## The density and lattice parameter a of crystals of the NiAs type that contain phosphorus

This table brings together 7 crystals of the NiAs type that contain phosphorus and their density and lattice parameter a. The numbers come from PBEsol calculations run in Quantum ESPRESSO 7.5. Unlike the other columns, the mean atomic mass needs no calculation: it comes straight from the formula.

| crystal | density (g/cm³) | mean atomic mass (u) | a (Å) |
|---|---|---|---|
| MoP | 7.5 | 63.46 | 3.1929 |
| BP | 3.4 | 20.89 | 3.0399 |
| VP | 5.3 | 40.96 | 3.0834 |
| WP | 12.5 | 107.41 | 3.1966 |
| GaP | 5.0 | 50.35 | 3.5608 |
| LaP | 5.1 | 84.94 | 4.1611 |
| CrP | 5.8 | 41.48 | 3.0385 |

As a rule of thumb, the mean atomic mass tends to be higher where the lattice parameter a is larger. There are exceptions. BP goes against this: its lattice parameter a is larger than that of CrP (3.0399 Å against 3.0385 Å), yet its mean atomic mass is lower (20.89 u against 41.48 u).